**Crystals with the antifluorite structure: minimum direct gaps**

For 12 crystals with the antifluorite structure, I computed the minimum direct gaps with GPAW 26.7.0 at the HSE06@PBE level, and the results are collected in the following table. Before these calculations, I relaxed the crystal structures with PBEsol. The mean atomic mass in the table is not a result of the calculations but follows from the chemical formula.

\begin{tabular}{lrr}
\hline
crystal & mean atomic mass (u) & minimum direct gap (eV) \\
\hline
Na2Se & 41.7 & 3.0 \\
Ca2Si & 36.1 & 1.1 \\
Na2Te & 57.9 & 2.8 \\
K2O & 31.4 & 3.8 \\
Ca2Ge & 50.9 & 1.1 \\
K2Se & 52.4 & 3.2 \\
K2S & 36.8 & 3.6 \\
Cs2Te & 131.1 & 3.2 \\
Li2O & 10.0 & 7.1 \\
Na2S & 26.0 & 3.5 \\
Na2O & 20.7 & 3.5 \\
Be2C & 10.0 & 5.1 \\
\hline
\end{tabular}

The mean atomic mass does not separate Ca2Si and K2S (36.1 u against 36.8 u), but the minimum direct gap does, at 1.1 eV and 3.6 eV. A higher mean atomic mass usually goes with a smaller minimum direct gap in this table. The tendency does not hold for K2Se and Ca2Si. The mean atomic mass is 52.4 u for K2Se and 36.1 u for Ca2Si, so it is higher for K2Se, whereas the minimum direct gap of K2Se (3.2 eV) is larger than that of Ca2Si (1.1 eV). The 3 crystals that contain oxygen have a mean minimum direct gap of 4.8 eV, and the others one of 3.0 eV.